Defect formation energy and maximum gap near the Fermi level in point defects in crystals that contain aluminium

The table below lists the defect formation energy and maximum gap near the Fermi level of 10 point defects in crystals that contain aluminium. I calculated all values with PBEsol in SIESTA.

```
crystal    crystal structure                                                     defect  defect formation energy (eV)  max. gap near the Fermi level (eV)
AlInAsP                   Cc                               As vacancy, cell of 31 atoms                         3.038                               0.518
AlIn4P5                   Cm                 In vacancy (site 4 of 4), cell of 29 atoms                         4.170                               1.101
MgZnAl4O8              F-43m        O vacancy (next to 3 Al and 1 Zn), cell of 27 atoms                         5.975                               2.621
ScAlN2                  R-3m                        Al-on-Sc antisite, cell of 28 atoms                         1.669                               0.967
MgAlGaO4                 R3m        O vacancy (next to 1 Ga and 3 Mg), cell of 27 atoms                         5.465                               2.660
ScAlInN3                P3m1        N vacancy (next to 3 Al and 3 In), cell of 23 atoms                         3.018                               0.993
ScAlIn2N4               Cmmm  N vacancy (next to 1 Al, 4 In and 1 Sc), cell of 31 atoms                         2.598                               0.783
Sc7AlN8                 C2/m                 Sc vacancy (site 1 of 4), cell of 31 atoms                         9.871                               0.487
AlGa2As3                Imm2                        Ga-on-Al antisite, cell of 30 atoms                         0.234                               0.847
Al2InSb3               I-4m2                               In vacancy, cell of 29 atoms                         2.213                               0.711
```

Of all the crystals in the table, the Sc vacancy in Sc7AlN8 has the highest defect formation energy, 9.871 eV. The lowest defect formation energy, 0.234 eV, belongs to the Ga-on-Al antisite in AlGa2As3. There is no obvious pattern connecting the defect formation energy with the maximum gap near the Fermi level in this set. The defects carry no charge, and their energies refer to atoms exchanged with the pure elements.